# Summary of volume per atom and density for crystals of space group Pm that contain tellurium

Listed below are 10 crystals of space group Pm that contain tellurium together with their volume per atom and density. These values were obtained from PBE calculations in VASP 6.6.1. It should be kept in mind that the mean atomic mass follows from the composition and was not calculated.

| crystal | mean atomic mass (u) | volume per atom (Å³) | density (g/cm³) |
|---|---|---|---|
| Cd3HgTe4 | 131.0 | 36.442 | 5.97 |
| Hg8Te3Se3S2 | 143.0 | 32.065 | 7.41 |
| Zn2Hg2Te3Se | 124.2 | 31.520 | 6.54 |
| Ge2BiSb3Te8 | 124.3 | 31.407 | 6.57 |
| Cd8Te3Se3S2 | 98.9 | 31.142 | 5.28 |
| Au2PTe3I2 | 132.7 | 30.631 | 7.19 |
| Zn3PbTeSe2S | 90.1 | 27.745 | 5.39 |
| Zn8Te3Se3S2 | 75.4 | 24.864 | 5.04 |
| Zn4TeSeS2 | 66.5 | 23.213 | 4.76 |
| Zr3TiTe2O6 | 56.1 | 17.263 | 5.39 |

At 7.41 g/cm³, the density of Hg8Te3Se3S2 is the highest in this set. That of Zn4TeSeS2, at 4.76 g/cm³, is the lowest. A tendency is apparent: where the density is higher, the mean atomic mass is usually higher as well. The tendency is not followed by Zr3TiTe2O6 and Zn8Te3Se3S2. Here Zr3TiTe2O6 has the higher density, 5.39 g/cm³ compared with 5.04 g/cm³, while its mean atomic mass of 56.1 u is lower than the value of 75.4 u for Zn8Te3Se3S2. Density is mean atomic mass over volume per atom, so Zn8Te3Se3S2 can be less dense than Zr3TiTe2O6 while having heavier atoms. Its volume per atom of 24.864 Å³, against 17.263 Å³ for Zr3TiTe2O6, explains the difference.